The volume per atom and degree of spin polarisation near the Fermi level of crystals that contain molybdenum

Each of the 12 crystals that contain molybdenum below appears with its volume per atom and degree of spin polarisation near the Fermi level. The values come from calculations with PBE in VASP.

| crystal | structure | volume per atom (Å³) | degree of spin polarisation (%) |
|---|---|---|---|
| PtMoSe4 | Cmmm | 22.358 | 4.9 |
| Li2Cu2MoS4 | I-42m | 18.687 | 79.8 |
| Ti3Mo | Fm-3m | 16.541 | 11.8 |
| Ta4Co2WMo | P4/mmm | 15.811 | 49.8 |
| CoNiMo4 | R-3m | 15.568 | 0.5 |
| Ti3CoRuMo | P4mm | 14.568 | 7.0 |
| Ti2FeMo | P2/m | 14.545 | 1.8 |
| CrMoSiGe | P2_1 | 14.142 | 18.6 |
| Sr2TiMoO6 | I4/m | 12.528 | 10.8 |
| Ca2TiMoO6 | I4/m | 11.815 | 12.6 |
| Li4MoO4 | I4/m | 10.553 | 70.6 |
| CrMoO4 | Cmmm | 10.550 | 39.9 |

At the top of the range in degree of spin polarisation near the Fermi level stands Li2Cu2MoS4 with 79.8 %. At the bottom stands CoNiMo4 with 0.5 %. Knowing the degree of spin polarisation near the Fermi level of a crystal here tells little about its volume per atom.